**A survey of shear modulus and elastic constant C11 in crystals of space group P4/mmm**

Using VASP 6.6.1 with PBE, the shear modulus and elastic constant C11 were calculated for 15 crystals of space group P4/mmm, and the results are gathered in the table. The mean atomic mass is included for reference. It follows from the formula and is not an outcome of the calculations.

```
crystal,shear modulus (GPa),C11 (GPa),mean atomic mass (u)
Sc2PI3,27,98.53,84
FeNi,88,349.22,57
Ba2ZrTaO6,90,316.21,64
Zn2TeSe,28,101.60,84
Mg2ZrHfO6,73,255.59,41
LaYGa2O6,97,307.25,46
KNaAu2,10,24.59,114
NaLaHf2O6,85,323.80,61
CsBaBr2Cl,6,35.54,93
TiTaAl5Co,79,198.18,53
VMoC2,195,572.15,43
SnPbTe2,26,72.66,145
Sr2AsH,25,77.97,63
CoRuSi2,79,360.70,54
SrHfAl2O6,131,345.84,42
```

Looking down the table, the crystals with a higher shear modulus mostly show a higher elastic constant C11 as well. Still, there are departures from the trend, such as LaYGa2O6 and CoRuSi2. Here LaYGa2O6 has the higher shear modulus, at 97 GPa against 79 GPa, while its elastic constant C11 is lower, at 307.25 GPa against 360.70 GPa. Of all entries, VMoC2 shows the highest elastic constant C11, 572.15 GPa, and KNaAu2 the lowest, 24.59 GPa.